Calculated mean nearest-neighbour distance and surface energy: films with (110) faces that contain nitrogen

Here 13 films with (110) faces that contain nitrogen are listed with mean nearest-neighbour distance and surface energy. These values were calculated in UPET with PET-OMAD-S.

```
crystal       crystal structure    film  mean nearest-neighbour distance (Å)  surface energy (J/m²)
YInN2(110)               P4/mmm   9.5 Å                                 2.32                   0.94
YScInN3(110)               I4mm   7.0 Å                                 2.23                   0.97
Hf5CN4(110)                I4/m  20.4 Å                                 2.20                   2.16
Sc4InN5(110)             I4/mmm   6.8 Å                                 2.19                   1.21
Hf3CN2(110)              I4/mmm   4.6 Å                                 2.16                   1.63
YN(110)               rock salt   3.4 Å                                 2.14                   1.72
YSc4N5(110)              I4/mmm   4.6 Å                                 2.13                   1.18
MgTaN2(110)              P4/mmm   8.7 Å                                 2.11                   1.22
Sc4AlN5(110)               I4/m  14.7 Å                                 2.11                   2.14
Ti2N(110)                rutile   3.5 Å                                 2.01                   2.33
GaN(110)            zinc blende   9.7 Å                                 1.91                   1.87
LiSi2N3(110)             Cmc2_1   9.2 Å                                 1.74                   1.75
BN(110)             zinc blende   8.9 Å                                 1.52                   3.05
```

At 3.05 J/m², BN(110) has the highest surface energy in the table. At the other end stands YInN2(110), with 0.94 J/m². Crystals with a larger mean nearest-neighbour distance mostly have a lower surface energy. The rule has exceptions. One exception is Hf5CN4(110). Its mean nearest-neighbour distance of 2.20 Å exceeds the 2.11 Å of MgTaN2(110). Its surface energy, 2.16 J/m², is nevertheless higher than the 1.22 J/m² of MgTaN2(110). Compare Hf5CN4(110) and Sc4InN5(110). Their mean nearest-neighbour distance is almost equal: 2.20 Å and 2.19 Å. Their surface energy is not: 2.16 J/m² and 1.21 J/m².